In this section we look at 6 crystals that contain titanium, whose net spin moment per atom and band gap on the k-point mesh were calculated with PBE+U in VASP and are given in the table below. A gap below 0.1 eV counts as zero. The column for the mean atomic mass requires no calculation, as it is given by the formula of each crystal.

| crystal | net moment per atom (μB) | mean atomic mass (u) | gap on the k-point mesh (eV) |
|---|---|---|---|
| LiTi2Mn6O13 (R-3) | 1.136 | 29 | 0.00 |
| TiCr2O6 (P4_2/mnm) | 0.444 | 28 | 0.00 |
| EuTi4Fe8 (I4/mmm) | 0.222 | 61 | 0.00 |
| BaTi2FeF11 (I4/m) | 0.333 | 33 | 0.00 |
| Ba3TiV2O9 (P-3m1) | 0.133 | 47 | 0.28 |
| Na6TiCr2F18 (P321) | 0.148 | 23 | 1.90 |

In most cases, a crystal with a larger net spin moment per atom has a smaller band gap on the k-point mesh, though this should be read as a tendency rather than a strict rule. Na6TiCr2F18 is one case that doesn't fit. Its net spin moment per atom of 0.148 μB is larger than the 0.133 μB of Ba3TiV2O9. Its band gap on the k-point mesh of 1.90 eV is larger than the 0.28 eV of Ba3TiV2O9.